# Table of distance to the site's neighbours, substitution energy and change in volume per atom for point defects in crystals that contain oxygen

For 7 point defects in crystals that contain oxygen, the table gives the distance to the site's neighbours, substitution energy and change in volume per atom as calculated in UPET at the PET-MAD-S 1.6 level.

| crystal | crystal structure | defect | mean distance to neighbours (Å) | substitution energy (eV) | change in volume (%) |
|---|---|---|---|---|---|
| ZrO2 | P4_2/nmc | Ba-doped, cell of 48 atoms | 2.5837 | 7.0 | 3.36 |
| ReWO6 | Fm-3m | V-doped, cell of 32 atoms | 1.8937 | 0.6 | -1.33 |
| Na3InO2 | Pmmm | Cd-doped, cell of 24 atoms | 2.0100 | 0.0 | 0.74 |
| ZnAl2O4 | spinel | Sn-doped, cell of 28 atoms | 2.0654 | 6.1 | 4.22 |
| K3Nb3B2O12 | P31m | Ba-doped, cell of 40 atoms | 3.0460 | -2.4 | -0.22 |
| MgZn3CdO5 | R3m | Al-doped, cell of 40 atoms | 1.7827 | -5.0 | -2.45 |
| Li2NbBiO6 | R3 | W-doped, cell of 40 atoms | 1.9437 | -6.7 | -1.12 |

The distance to the site's neighbours ranges from 1.7827 Å for Al-doped MgZn3CdO5 to 3.0460 Å for Ba-doped K3Nb3B2O12. The change in volume per atom and the distance to the site's neighbours tend to rise together: a larger change in volume per atom usually comes with a larger distance to the site's neighbours. Sn-doped ZnAl2O4 and Ba-doped K3Nb3B2O12 go against this tendency. Sn-doped ZnAl2O4 has the larger change in volume per atom (4.22 % against -0.22 %), yet its distance to the site's neighbours is smaller: 2.0654 Å against 3.0460 Å. Each defect is neutral, and its energy is taken relative to the pure elements, with which atoms are exchanged.